## Calculated minimum direct gaps of crystals that contain boron

Using Quantum ESPRESSO at the HSE06 level, we calculated the minimum direct gaps of 7 crystals that contain boron. The table summarizes the results. Prior relaxation of the structures used PBEsol. The mean atomic mass is not a calculated result but follows from the chemical formula.

| crystal | structure | minimum direct gap (eV) | mean atomic mass (u) |
|---|---|---|---|
| AlBP2 | R3m | 2.355 | 24.9 |
| BP | wurtzite | 3.657 | 20.9 |
| BN | wurtzite | 9.954 | 12.4 |
| MgCdB4H16 | Cmm2 | 5.816 | 8.9 |
| CaCdB4H16 | Cmm2 | 6.198 | 9.6 |
| BP | zinc blende | 4.372 | 20.9 |
| ZnCdB4H16 | Cmm2 | 5.023 | 10.8 |

Crystals with a larger minimum direct gap tend to have a lower mean atomic mass. BN departs from this trend: its minimum direct gap of 9.954 eV exceeds the 5.816 eV of MgCdB4H16, yet its mean atomic mass of 12.4 u is higher than the 8.9 u of MgCdB4H16. At the extremes of minimum direct gap lie BN, with 9.954 eV, and AlBP2, with 2.355 eV. The 3 crystals that contain phosphorus have a mean minimum direct gap of 3.461 eV, the others one of 6.748 eV.